The table lists the Debye temperature and elastic constant C12 of 16 crystals of space group F-43m that contain oxygen. All values were calculated with SevenNet-l3i5 in SevenNet.

```
crystal	elastic Debye temperature (K)	C12 (GPa)
CsLiCrO4	214.6	24
CdFe5O8	412.5	133
ZnAl4CdO8	607.8	154
MgZnGa4O8	542.4	136
CsLiMoO4	220.6	28
Cd4SiSnO8	318.8	114
CsLiWO4	196.1	27
MgSc4ZnO8	604.6	107
MgZnAl4O8	758.8	149
TiSiO4	442.5	95
MgZnIn4O8	428.1	108
Zn4SiSnO8	392.6	141
ZnIn4CdO8	383.9	112
MgAl4CuO8	655.4	167
BaSrHfTiO6	518.7	95
SiCO4	814.3	173
```

- SiCO4 has the highest Debye temperature in the table, 814.3 K. CsLiWO4 has the lowest Debye temperature, 196.1 K.
- As a rule, the elastic constant C12 is higher where the Debye temperature is higher. The rule is not strict.
- Compare MgSc4ZnO8 and Zn4SiSnO8. The Debye temperature of MgSc4ZnO8 is higher: 604.6 K against 392.6 K. But its elastic constant C12 is lower: 107 GPa against 141 GPa.
- Likewise, the Debye temperature of TiSiO4, 442.5 K, is higher than that of Cd4SiSnO8, 318.8 K. The elastic constant C12 of TiSiO4 is lower, however: 95 GPa compared with 114 GPa.
- Series: CsLiCrO4 214.6 K, CsLiMoO4 220.6 K, CsLiWO4 196.1 K. One element is replaced by the next one down its group. The Debye temperature shows no steady trend.
- The mean Debye temperature is 210.4 K for the 3 crystals that contain lithium, and 529.3 K for the rest.